Using VASP 6.6.1 at the PBE level, the density of states near the Fermi level and work function were computed for 14 films that contain cobalt, and the table below reports them. Structural relaxation was carried out earlier with PBEsol, and the relaxed structures served as input for these calculations.

```
crystal            crystal structure                     film  DOS within 0.2 eV of the Fermi level (states/eV per atom)  work function (eV)
Sc3CoC4(010)                    Immm                    6.4 Å                                                       0.67                 4.1
CoSn(10-10)                   P6/mmm                    6.0 Å                                                       1.05                 4.3
CoCuSn2(11-20)                 P-3m1                    8.0 Å                                                       0.78                 4.4
CoCu(11-20)                        –   7 Å, Co at the surface                                                       1.05                 4.4
Al2CoAg(110)                    P4mm                    9.0 Å                                                       0.62                 4.5
Co2Ni2Cu(001)                      –  12 Å, Co at the surface                                                       1.13                 4.5
Co2Cu3Ru(11-20)                    –   7 Å, Ru at the surface                                                       0.97                 4.5
CoAuSiGe(100)                 Pmn2_1                    7.1 Å                                                       0.50                 4.7
NbCo3(111)                Cu3Au type                    8.3 Å                                                       1.58                 4.8
AlCo(110)                  CsCl type                   12.0 Å                                                       0.51                 4.9
Al6Co4Ni5Ru5(110)                  –  10 Å, Co at the surface                                                       0.93                 4.9
CoNiSi4(100)                  P4/nmm                    7.5 Å                                                       0.41                 5.0
CoRh(100)                          –   8 Å, Co at the surface                                                       1.43                 5.0
CoPtRh2(001)                       –   8 Å, Pt at the surface                                                       1.32                 5.2
```

No clear connection between the work function and the density of states near the Fermi level can be seen in these results. Of the crystals in the table, CoPtRh2(001) has the largest work function, at 5.2 eV, and Sc3CoC4(010) the smallest work function, at 4.1 eV.